This table contains 9 point defects in crystals that contain silicon together with their distance to the site's neighbours and change in volume per atom, each calculated with PBEsol as implemented in GPAW.

```
crystal	crystal structure	defect	mean distance to neighbours (Å)	change in volume (%)
Ti3MoSi3Ge	Pmm2	16.7% Ga, −2.4% biaxial strain in the (001) plane	2.7539	1.00
Si3Ge3N8	R3	C-doped, cell of 28 atoms	1.8685	1.11
Si2GeC	Pmn2_1	12.5% In	2.2175	5.31
Si3Ge4Sn	Cm	16.7% B	2.1498	-5.35
YFe2Si2	I4/mmm	Pt-doped, cell of 25 atoms	2.3776	1.35
SiGe	wurtzite	25% Ga	2.4798	1.93
Si5Ge3	P-43m	10% Sb	2.5974	3.32
Si3Ge2Sn	P3m1	As-doped, cell of 24 atoms	2.4978	0.22
HfCo2Si2	I4/mmm	25% In	2.4504	8.26
```

Sorting the crystals by distance to the site's neighbours does not produce any clear ordering in change in volume per atom. With 8.26 %, the change in volume per atom of HfCo2Si2 with 25% In is the largest in the set. With −5.35 %, that of Si3Ge4Sn with 16.7% B is the smallest.